### Results for films that contain indium: mean nearest-neighbour distance and surface energy

The values in this table come from SevenNet-0+D3(BJ) calculations in SevenNet and cover the mean nearest-neighbour distance and surface energy of 9 films that contain indium.

| crystal | crystal structure | film | mean nearest-neighbour distance (Å) | surface energy (J/m²) |
|---|---|---|---|---|
| InCuO2(11-20) | P6_3/mmc | 4.9 Å | 1.89 | 1.017 |
| Sc3AlIn2N6(100) | C2/m | 13.5 Å | 2.15 | 1.025 |
| GaInAsP(11-20) | P3m1 | 6.1 Å | 2.43 | 0.668 |
| ScAlInN3(11-20) | P3m1 | 7.8 Å | 2.06 | 2.104 |
| GaIn4P5(11-20) | R3m | 8.3 Å | 2.47 | 0.748 |
| GaIn2As3(010) | Cc | 19.0 Å | 2.52 | 0.660 |
| Ga2InAs3(010) | Imm2 | 6.1 Å | 2.47 | 0.732 |
| In2O3(0001) | R-3c | 7.4 Å | 2.08 | 1.227 |
| InP(110) | zinc blende | 8.3 Å | 2.52 | 0.742 |

The table shows a tendency for the mean nearest-neighbour distance to decrease as the surface energy increases. Counter to this tendency, the mean nearest-neighbour distance of In2O3(0001) (2.08 Å) is larger than that of InCuO2(11-20) (1.89 Å), even though the surface energy of In2O3(0001) is higher (1.227 J/m² vs 1.017 J/m²).

ScAlInN3(11-20) has the highest surface energy in the table, at 2.104 J/m², and GaIn2As3(010) the lowest, at 0.660 J/m². Among the 4 crystals that contain gallium, the mean surface energy is 0.702 J/m², against 1.223 J/m² for all other entries.